## Computed volume per atom and density in crystals that contain titanium

For this exercise I calculated the volume per atom and density of 11 crystals that contain titanium with PET-OMAD-S, running UPET, and collected the results in the table below. The mean atomic mass in the table is not a result of the calculations. It follows from the formula alone.

```
crystal	structure	mean atomic mass (u)	volume per atom (Å³)	density (g/cm³)
Na2TiO3	C2/c	23.64	10.953	3.58
ZrHfTi2O8	P1	41.12	10.497	6.50
Ti4Mo3N7	C2/m	41.24	9.570	7.16
TiMoSi4	C2/m	42.69	13.549	5.23
HfTi3N4	C2/m	47.26	9.866	7.96
Ti3Ag	P6_3/mmc	62.87	16.462	6.34
TiGa3	I4/mmm	64.26	15.218	7.01
TiFe2Sn	Heusler	69.57	13.230	8.73
TiSb	zinc blende	84.81	29.367	4.80
TiAlRuW	F-43m	89.94	14.773	10.11
Ti3Pt3SiGe2	I-4m2	100.24	17.041	9.77
```

Of all entries, TiSb has the largest volume per atom, at 29.367 Å³, and Ti4Mo3N7 the smallest, at 9.570 Å³. On the whole, volume per atom rises with mean atomic mass in this table, though not in every case. Compare Ti4Mo3N7 with Na2TiO3: with mean atomic mass values of 41.24 u and 23.64 u, the mean atomic mass of Ti4Mo3N7 is higher. Its volume per atom, however, is smaller, at 9.570 Å³ against 10.953 Å³.